### Mean nearest-neighbour distance, Young's modulus and Poisson's ratio for a set of crystals that contain chromium

Calculations with PET-OMat-S in UPET were performed for 11 crystals that contain chromium, and the resulting mean nearest-neighbour distance, Young's modulus and Poisson's ratio are collected in the table below.

| crystal | mean nearest-neighbour distance (Å) | Young's modulus (GPa) | Poisson's ratio |
|---|---|---|---|
| Cr6C5 (C2/m) | 1.891 | 345 | 0.2201 |
| Ti2CrB2 (P4/mbm) | 2.125 | 394 | 0.1948 |
| Ti4CrN3 (P6_3/mmc) | 2.182 | 250 | 0.3001 |
| CrCoSi (P6_3/mmc) | 2.361 | 189 | 0.3355 |
| MnCr3Co4Ge4 (C2/m) | 2.407 | 181 | 0.3200 |
| CrFe10W (Cm) | 2.434 | 230 | 0.2102 |
| Cr5AlSi4 (P4/mmm) | 2.509 | 95 | 0.3777 |
| Nb2CrCo3 (P6_3/mmc) | 2.512 | 250 | 0.2925 |
| CrMoSb4 (P2) | 2.720 | 87 | 0.2362 |
| CrCuTe2 (P4/mmm) | 2.804 | 63 | 0.3352 |
| VCrBi2 (P-3m1) | 2.855 | 81 | 0.3107 |

The smallest mean nearest-neighbour distance is obtained for Cr6C5, with 1.891 Å, and the largest for VCrBi2, with 2.855 Å. Crystals with a larger mean nearest-neighbour distance mostly have a lower Young's modulus. This does not hold for Nb2CrCo3 and MnCr3Co4Ge4. The mean nearest-neighbour distance of Nb2CrCo3 is larger (2.512 Å against 2.407 Å), but its Young's modulus is higher (250 GPa against 181 GPa). Cr5AlSi4 (mean nearest-neighbour distance 2.509 Å, Young's modulus 95 GPa) and Nb2CrCo3 (mean nearest-neighbour distance 2.512 Å, Young's modulus 250 GPa) agree closely in the first property but not in the second.